# Change in volume per atom and distance to the site's neighbours in a set of point defects in crystals that contain tin

All of the numbers in the following table come from calculations with PBEsol, run in VASP. They give the change in volume per atom and distance to the site's neighbours of 9 point defects in crystals that contain tin.

```
crystal	crystal structure	defect	change in volume (%)	mean distance to neighbours (Å)
SnPb4Te5	R-3m	Bi-doped, cell of 30 atoms	-0.2	3.17
Sn2TiO4	P4_2/mbc	Bi-doped, cell of 28 atoms	5.7	2.29
MgSnN2	P3m1	12.5% O	1.7	2.18
Si4Ge5Sn	Imm2	P-doped, cell of 30 atoms	-0.9	2.35
HfSi2SnO8	I-4m2	Bi-doped, cell of 36 atoms	3.8	2.05
NaSn2	C2/m	Pb-doped, cell of 24 atoms	0.7	3.00
SiGeSn	P-3m1	Ga-doped, cell of 24 atoms	0.3	2.48
SiGe5Sn2	P3m1	12.5% In	-0.1	2.56
CdSnO3	C2/m	8.33% N	0.9	2.20
```

As a rule of thumb for this table, a larger change in volume per atom mostly comes with a smaller distance to the site's neighbours, even if not every pair of crystals follows it. The comparison of Pb-doped NaSn2 with P-doped Si4Ge5Sn goes against the trend. Although Pb-doped NaSn2 has the larger change in volume per atom of the two, 0.7 % rather than −0.9 %, its distance to the site's neighbours is larger: 3.00 Å against 2.35 Å. A second exception comes from Bi-doped Sn2TiO4 and MgSnN2 with 12.5% O. Of the two, Bi-doped Sn2TiO4 has the larger change in volume per atom, 5.7 % against 1.7 %, yet its distance to the site's neighbours of 2.29 Å is larger than the 2.18 Å of MgSnN2 with 12.5% O. Of all the crystals listed, Bi-doped SnPb4Te5 has the largest distance to the site's neighbours (3.17 Å) and Bi-doped HfSi2SnO8 the smallest (2.05 Å). The mean distance to the site's neighbours is 2.18 Å for the 3 crystals that contain oxygen and 2.62 Å for the crystals that remain.